# Computed band gap, electron affinity and ionisation energy across single layers

We ran PBEsol+SOC calculations in GPAW for 11 single layers, and the table shows the resulting band gap, electron affinity and ionisation energy. The structures used here were relaxed beforehand with PBEsol.

| crystal | band gap (eV) | electron affinity (eV) | ionisation energy (eV) |
|---|---|---|---|
| Ti2SeS3 | 0.3 | 5.91 | 6.23 |
| AlGaPBr | 0.4 | 4.95 | 5.37 |
| Al2PBr | 0.5 | 4.36 | 4.81 |
| AlBSb2 | 0.7 | 4.20 | 4.87 |
| ZrCl2 | 1.0 | 2.97 | 3.94 |
| Zr3Cl4F2 | 1.1 | 2.93 | 4.03 |
| Zr3Cl2F4 | 1.3 | 2.89 | 4.15 |
| Zr3ClF5 | 1.4 | 2.76 | 4.16 |
| AlBAs2 | 1.4 | 3.72 | 5.15 |
| ZrF2 | 1.5 | 2.68 | 4.23 |
| AlBP2 | 1.6 | 3.67 | 5.31 |

At the upper end of the electron affinity range is Ti2SeS3, with 5.91 eV. At the lower end is ZrF2, with 2.68 eV. The electron affinity mostly runs against the band gap: when the band gap is larger, the electron affinity is usually smaller. The trend does not hold for AlBP2 and Zr3Cl2F4. AlBP2 has a larger band gap than Zr3Cl2F4 (1.6 eV and 1.3 eV). Its electron affinity of 3.67 eV is still larger than the 2.89 eV of Zr3Cl2F4. The 5 crystals that contain zirconium have a mean electron affinity of 2.85 eV. The others average 4.47 eV.